The table below lists the effective hole mass and density of 9 crystals that contain tellurium, calculated with WC in SIESTA 5.4.2.

| crystal | structure | hole mass (mₑ) | density (g/cm³) |
|---|---|---|---|
| MgZn5Te3Se3 | P3m1 | 0.314 | 5.033 |
| Mg3HgTe2S2 | P3m1 | 0.261 | 4.359 |
| KLiCu2Te2 | P-3m1 | 0.249 | 5.217 |
| Zn6Te3Se2S | P31m | 0.249 | 5.443 |
| Zn7Te5SeS | Cm | 0.219 | 5.586 |
| Mg2ZnAl3Sb3Te3 | Cm | 0.199 | 4.219 |
| Zn3CdTe4 | Cm | 0.181 | 5.646 |
| Cd3Te2Se | Imm2 | 0.142 | 5.755 |
| SnPb5Te6 | C2/m | 0.096 | 7.944 |

Of all entries, SnPb5Te6 shows the highest density, 7.944 g/cm³, and Mg2ZnAl3Sb3Te3 the lowest, 4.219 g/cm³. As a rule, though not without exceptions, crystals whose density is higher have a smaller effective hole mass. An exception is KLiCu2Te2: its density (5.217 g/cm³) is higher than that of Mg2ZnAl3Sb3Te3 (4.219 g/cm³), yet its effective hole mass (0.249 mₑ) is larger than that of Mg2ZnAl3Sb3Te3 (0.199 mₑ).